The table lists the lattice parameter c and volume per atom of 8 crystals of space group P2/c that contain oxygen, calculated with MACE-MPA-0 in MACE.

```
crystal  c (Å)  volume per atom (Å³)
ZrHfO4   6.071                  14.6
LaTaO4   5.496                  14.1
TaBiO4   5.419                  14.0
NbInO4   5.232                  12.6
ScTaO4   5.157                  12.0
ZnSnO3   5.529                  11.7
ZnMoO4   5.006                  11.5
VWO4     5.209                  11.4
```

In most cases, the crystals with the larger volume per atom also have the larger lattice parameter c. Compare TaBiO4 with ZnSnO3: volume per atom 14.0 Å³ against 11.7 Å³, lattice parameter c 5.419 Å against 5.529 Å. The volume per atom of TaBiO4 is larger, and still its lattice parameter c is smaller. The lattice parameter c ranges from 5.006 Å for ZnMoO4 to 6.071 Å for ZrHfO4.